Each row is one of 8 crystals that contain phosphorus. The columns give density, volume per atom and formation energy. Every value was calculated with PET-OMat-S, using UPET.

| crystal | density (g/cm³) | volume per atom (Å³) | formation energy (eV/atom) |
|---|---|---|---|
| AlGa4P5 (Imm2) | 3.666 | 20.868 | −0.46 |
| Y3ZnTlP4 (P-43m) | 4.002 | 30.445 | −0.82 |
| Al2Ga4P3N3 (Pm) | 4.134 | 15.660 | −0.45 |
| SnP (P6_3/mmc) | 4.707 | 26.402 | 0.05 |
| GaIn5As2P4 (P1) | 4.805 | 26.426 | −0.25 |
| Cd6AsP3 (R-3m) | 5.530 | 25.291 | 0.11 |
| WP (NiAs type) | 12.205 | 14.613 | −0.32 |
| W2P (I4_1/amd) | 13.835 | 15.949 | 0.43 |

- The trend is positive. A higher formation energy usually comes with a higher density.
- SnP and WP form an exception. SnP has a higher formation energy (0.05 eV/atom against −0.32 eV/atom). Its density is lower all the same (4.707 g/cm³ against 12.205 g/cm³).
- W2P has the highest density in the table: 13.835 g/cm³. AlGa4P5 has the lowest: 3.666 g/cm³.

These are calculated crystals. Some have not been made and exist only on paper. The calculations do not show which can be.